Calculated density of states near the Fermi level and defect formation energy of point defects in crystals that contain silicon

This table gives 10 point defects in crystals that contain silicon and their density of states near the Fermi level and defect formation energy. All values come from PBE calculations run in Quantum ESPRESSO.

```
crystal,crystal structure,defect,DOS within 0.4 eV of the Fermi level (states/eV per atom),defect formation energy (eV)
LuSi2,P6/mmm,"Si vacancy, cell of 35 atoms",0.447,-0.78
Nb5Si3,P6_3/mcm,"H interstitial, cell of 33 atoms",0.655,-0.71
NbSiC2,R3m,"Cu interstitial, cell of 29 atoms",0.357,1.40
Ti3NbSi4,Pmmm,"Si vacancy (site 2 of 2), cell of 31 atoms",0.686,2.01
Ti2SiGe,Pmmm,"Ge vacancy, cell of 31 atoms",0.749,2.04
HfTiSi4,F222,"Si vacancy (next to 3 Hf, 9 Si and 2 Ti), cell of 35 atoms",0.428,2.32
PdPtSi2,Pmc2_1,"Si-on-Pd antisite, −2% biaxial strain in the (001) plane, cell of 32 atoms",0.305,2.95
CoNiSi4,P4/mmm,"Co vacancy, cell of 23 atoms",0.241,2.95
Si7C,P-43m,"C vacancy, cell of 31 atoms",0.259,3.23
Si2GeC,R3m,"C-on-Ge antisite, cell of 28 atoms",0.152,4.22
```

Most crystals with a higher density of states near the Fermi level show a lower defect formation energy. Compare the Ge vacancy in Ti2SiGe and the Si vacancy in LuSi2. The density of states near the Fermi level is 0.749 states/eV per atom for the Ge vacancy in Ti2SiGe and 0.447 states/eV per atom for the Si vacancy in LuSi2. The defect formation energy is 2.04 eV for the Ge vacancy in Ti2SiGe and -0.78 eV for the Si vacancy in LuSi2. So the Ge vacancy in Ti2SiGe has the higher density of states near the Fermi level but the higher defect formation energy. Only neutral defects are considered. The pure elements serve as the source and sink of the exchanged atoms.